12 crystals of three elements listed. Their density, minimum direct gap, volume per atom and effective electron mass were calculated with r2SCAN, run in GPAW 26.7.0.

| crystal | density (g/cm³) | minimum direct gap (eV) | volume per atom (Å³) | electron mass (mₑ) |
|---|---|---|---|---|
| SiGeO4 (P321) | 2.729 | 4.7 | 16.7 | 0.57 |
| BeWO4 (F-43m) | 3.561 | 5.6 | 20.0 | 2.79 |
| GaBP2 (P3m1) | 3.698 | 1.2 | 16.0 | 0.31 |
| Cs2SiF6 (Fm-3m) | 3.866 | 8.1 | 19.5 | 0.52 |
| SrClF (P4/nmm) | 3.962 | 6.5 | 19.9 | 0.56 |
| Na2HgI4 (I-4) | 4.047 | 2.7 | 44.2 | 0.54 |
| YScO3 (P3m1) | 4.916 | 4.5 | 12.3 | 0.96 |
| Na2PbO2 (C2/c) | 4.925 | 2.4 | 19.2 | 0.70 |
| Ga4As3P (Cm) | 4.981 | 1.2 | 22.3 | 0.07 |
| Al2BiAs (P-4m2) | 5.152 | 0.6 | 27.2 | 0.08 |
| CdHgS2 (R3m) | 6.067 | 0.6 | 25.8 | 0.07 |
| YNiBi (half-Heusler) | 8.838 | 1.0 | 22.3 | 0.71 |

YNiBi has the highest density in the table, 8.838 g/cm³. SiGeO4 has the lowest, 2.729 g/cm³. As density goes up, minimum direct gap mostly goes down. A few rows do not fit. One case that does not fit: YScO3 against GaBP2. The density of YScO3 is higher (4.916 g/cm³ against 3.698 g/cm³). Its minimum direct gap is larger (4.5 eV against 1.2 eV).